Mean nearest-neighbour distance and work function of single layers

Here, 10 single layers are listed with their mean nearest-neighbour distance and work function. Each value was computed with WC in SIESTA 5.4.2.

```
crystal     mean nearest-neighbour distance (Å)  work function (eV)
HfVSe2S2                                 2.4646               5.583
FePTe3                                   2.4866               4.677
HfWSe2S2                                 2.4980               5.088
ReWSe4                                   2.5436               4.766
TiSe2                                    2.5568               5.419
GeSe2                                    2.5886               5.599
TiSnSe4                                  2.6052               5.866
ZrHfTe2Se2                               2.7338               4.915
YCl                                      2.7448               4.557
PtSnTe4                                  2.7558               4.754
```

The work function does not show a clear connection to the mean nearest-neighbour distance here.